**Crystals of space group Pmn2_1: calculated effective electron mass and mean nearest-neighbour distance**

The following table gives calculated effective electron mass and mean nearest-neighbour distance for 15 crystals of space group Pmn2_1. The calculations used PBEsol and were carried out in VASP.

```
crystal,electron mass (mₑ),mean nearest-neighbour distance (Å)
CsRbPb2I6,0.5,3.29
MgZnO2,0.3,1.95
Ag3PS4,0.2,2.22
In2PBr,0.4,2.63
FePI,1.5,2.34
CsK3P2O6F2,0.5,1.90
Zn2SeS,0.1,2.35
Zn2TeSe,0.1,2.49
CdSe4S,0.4,2.35
BaCaH4,1.1,2.38
KLaSiCO6,0.6,1.66
GaInP2,0.1,2.40
Mg3Zn3Se4S2,0.2,2.42
AlHO2,0.4,1.36
Bi2IBrO2,0.6,2.50
```

The mean nearest-neighbour distance spans a range from 1.36 Å for AlHO2 up to 3.29 Å for CsRbPb2I6. The mean nearest-neighbour distance and the effective electron mass of these crystals do not follow each other in any clear way. Compare CdSe4S (mean nearest-neighbour distance 2.35 Å) with BaCaH4 (mean nearest-neighbour distance 2.38 Å). The mean nearest-neighbour distance is nearly the same, yet the effective electron mass is 0.4 mₑ in one case and 1.1 mₑ in the other.